This table contains the Young's modulus, Poisson's ratio, elastic constant C33 and density of 10 crystals of four elements. All values were obtained from calculations with PET-OMat-S in UPET.

<table>
<tr><th>crystal</th><th>Young's modulus (GPa)</th><th>Poisson's ratio</th><th>C33 (GPa)</th><th>density (g/cm³)</th></tr>
<tr><td>NbMo2CN2 (P-6m2)</td><td>528.97</td><td>0.2412</td><td>767</td><td>8.5</td></tr>
<tr><td>TiTaAlW (P4mm)</td><td>208.32</td><td>0.2910</td><td>234</td><td>11.0</td></tr>
<tr><td>MgMn6Ga3As3 (P-6m2)</td><td>181.43</td><td>0.2486</td><td>232</td><td>7.0</td></tr>
<tr><td>MnNi4Pd2Pt (P4mm)</td><td>194.14</td><td>0.3039</td><td>216</td><td>11.2</td></tr>
<tr><td>BaHfTi2O6 (R3)</td><td>141.43</td><td>0.3317</td><td>190</td><td>6.6</td></tr>
<tr><td>CdGeAsN (P3m1)</td><td>77.77</td><td>0.3030</td><td>139</td><td>5.6</td></tr>
<tr><td>MnCrInCu (P4mm)</td><td>92.76</td><td>0.3211</td><td>98</td><td>7.4</td></tr>
<tr><td>Ga2CdSiAs4 (I-42m)</td><td>83.22</td><td>0.2619</td><td>85</td><td>4.9</td></tr>
<tr><td>Cd2HgSe2S (P3m1)</td><td>41.83</td><td>0.3466</td><td>76</td><td>5.9</td></tr>
<tr><td>NaYInAg (P4mm)</td><td>29.02</td><td>0.2472</td><td>15</td><td>5.4</td></tr>
</table>

Among these crystals, the density is highest for MnNi4Pd2Pt (11.2 g/cm³) and lowest for Ga2CdSiAs4 (4.9 g/cm³). A tendency can be observed for the Young's modulus to be higher in crystals whose density is higher, though not without exceptions. MnNi4Pd2Pt departs from this tendency: its density is higher than that of NbMo2CN2 (11.2 g/cm³ against 8.5 g/cm³), yet its Young's modulus is lower (194.14 GPa against 528.97 GPa). A mean density of 5.5 g/cm³ is found for the 3 crystals that contain cadmium, compared with 8.2 g/cm³ for the rest of the table.